### Computed values of formation energy, density, effective hole mass and mean nearest-neighbour distance for crystals that contain germanium

Values of formation energy, density, effective hole mass and mean nearest-neighbour distance are given for 8 crystals that contain germanium. All were obtained from PBEsol calculations performed with VASP.

| crystal | structure | formation energy (eV/atom) | density (g/cm³) | hole mass (mₑ) | mean nearest-neighbour distance (Å) |
|---|---|---|---|---|---|
| ZrSi2GeO8 | P-1 | -2.622 | 5.148 | 1.607 | 1.8148 |
| ZnGe2O5 | P-1 | -1.673 | 5.770 | 2.562 | 1.8224 |
| Mg2CdGe3O6 | Cm | -1.627 | 4.694 | 1.566 | 1.9471 |
| ZrPtGe | half-Heusler | -1.035 | 10.333 | 0.393 | 2.6559 |
| Zr3HfPt4Ge4 | P-43m | -1.027 | 11.005 | 0.378 | 2.6476 |
| GeSnS2 | Cmc2_1 | -0.354 | 4.784 | 0.330 | 2.4697 |
| ZnBeGe2As2P2 | C2 | -0.176 | 4.550 | 0.183 | 2.2614 |
| Ge4SnTe5 | Cm | -0.129 | 6.410 | 0.076 | 2.8602 |

Of the crystals listed, Ge4SnTe5 has the largest mean nearest-neighbour distance (2.8602 Å) and ZrSi2GeO8 the smallest (1.8148 Å). In general, the mean nearest-neighbour distance is larger where the formation energy is higher. Although ZnBeGe2As2P2 has a higher formation energy than ZrPtGe (-0.176 eV/atom and -1.035 eV/atom), its mean nearest-neighbour distance of 2.2614 Å is smaller than the 2.6559 Å of ZrPtGe.

Some of the crystals considered exist only on paper, and calculations of this type do not show whether all of them can be produced.